For this exercise we took 14 crystals of three elements and calculated their mean nearest-neighbour distances with PET-OMat-S, using UPET. The results are in the table. We did not calculate the mean atomic mass. It came straight from the formula of each crystal.

| crystal | structure | mean atomic mass (u) | mean nearest-neighbour distance (Å) |
|---|---|---|---|
| SiGeO4 | P2_1 | 27.5 | 1.6731 |
| SiP2C | P1 | 25.5 | 1.9128 |
| VCo3N | Pm-3m | 48.3 | 2.0355 |
| Zn3CdS4 | Pm | 54.6 | 2.3792 |
| Y2SeO2 | I4/mmm | 57.8 | 2.4425 |
| HgPt2Se3 | P-3m1 | 137.9 | 2.5631 |
| LaNi2Ge2 | Fmmm | 80.3 | 2.5640 |
| Mg5Co9Sb7 | P-6 | 71.6 | 2.5739 |
| Fe2CoPd | I4/mmm | 69.3 | 2.5929 |
| SiGe3Sn4 | P3m1 | 90.1 | 2.6171 |
| Ni2PdPt | Pmmm | 104.7 | 2.6271 |
| Cu3Ag3Sn2 | R3m | 94.0 | 2.7449 |
| Zr3Zn2Ag3 | Pmm2 | 91.0 | 2.9020 |
| NaAg4Br5 | C2/m | 85.4 | 2.9138 |

The mean nearest-neighbour distance was largest for NaAg4Br5 at 2.9138 Å and smallest for SiGeO4 at 1.6731 Å. Next we compared the mean nearest-neighbour distance with the mean atomic mass. Crystals with a larger mean nearest-neighbour distance mostly had a higher mean atomic mass as well, though not in every case. Not all crystals followed this. Compared with HgPt2Se3, NaAg4Br5 had a larger mean nearest-neighbour distance, 2.9138 Å against 2.5631 Å, and still a lower mean atomic mass, 85.4 u against 137.9 u.